## Table of substitution energy, maximum atomic spin moment and maximum gap near the Fermi level for point defects in crystals that contain tin

Listed here are 7 point defects in crystals that contain tin with their substitution energy, maximum atomic spin moment and maximum gap near the Fermi level. The values were calculated with r2SCAN, using VASP.

| crystal | crystal structure | defect | substitution energy (eV) | max. spin moment of an atom (μB) | max. gap near the Fermi level (eV) |
|---|---|---|---|---|---|
| SrSnB2O6 | R-3 | In-doped, cell of 40 atoms | 2.38 | 0.08 | 4.375 |
| Ge2SnO6 | C2 | Bi-doped, cell of 36 atoms | 2.54 | 0.20 | 1.597 |
| TiSnS4 | I-4 | Al-doped, cell of 30 atoms | 1.93 | 0.11 | 1.341 |
| Si2SnN4 | Cc | O-doped, cell of 28 atoms | −1.12 | 0.29 | 1.089 |
| Si3SnC4 | P-43m | B-doped, cell of 32 atoms | 1.61 | 0.21 | 1.000 |
| Cs2SnI5Br | I4mm | Nb-doped, cell of 36 atoms | −1.01 | 0.75 | 0.660 |
| Cu2ZnSnS4 | I-4 | Co-doped, cell of 32 atoms | 0.76 | 2.31 | 0.509 |

No crystal in the table exceeds the substitution energy of Bi-doped Ge2SnO6, which is 2.54 eV, and none falls below that of O-doped Si2SnN4, which is −1.12 eV. On the whole, the substitution energy is lower where the maximum atomic spin moment is larger. Compared with O-doped Si2SnN4, Co-doped Cu2ZnSnS4 has the larger maximum atomic spin moment (2.31 μB against 0.29 μB) and yet the higher substitution energy (0.76 eV against −1.12 eV). The defects considered carry no charge, and their energies assume atoms are exchanged with the pure elements.